Calculations with PBE, carried out in CP2K 2026.2, give the band gaps of the 14 crystals that contain oxygen listed below. The crystal structures had been relaxed beforehand with PBEsol. The mean atomic mass in the table is not a result of the calculations but follows from the formula.

| crystal | mean atomic mass (u) | band gap (eV) |
|---|---|---|
| TaNb3O8 (C222) | 49.0 | 0.000 |
| ZrGeO4 (P4/mmm) | 38.0 | 0.000 |
| SrCaW2O6 (P4/mmm) | 59.1 | 0.000 |
| La2NbZnO6 (P4/mmm) | 53.2 | 0.000 |
| LaTi2BiO6 (P4/mmm) | 54.0 | 0.000 |
| Sr2HfRuO6 (P4/mmm) | 55.1 | 0.000 |
| TiGe3O8 (Immm) | 32.8 | 1.698 |
| Zr2SiGeO8 (Pmm2) | 34.3 | 1.733 |
| Li2MnSiO4 (I-42m) | 20.1 | 2.074 |
| LuAl2BiO6 (P4/mmm) | 53.4 | 2.311 |
| LiTa3O8 (Pmmn) | 56.5 | 3.109 |
| BaHf2SnO6 (P4/mmm) | 70.9 | 3.167 |
| LaTaO4 (Cmc2_1) | 64.0 | 3.456 |
| Mg2P2O7 (C2/m) | 20.2 | 5.429 |

Judging from these values, mean atomic mass and band gap are not related in any evident manner. Close in mean atomic mass (20.1 u and 20.2 u), the crystals Li2MnSiO4 and Mg2P2O7 are far apart in band gap, at 2.074 eV and 5.429 eV.

It should be kept in mind that such calculations say nothing about whether every one of these crystals can be made. Some exist only on paper.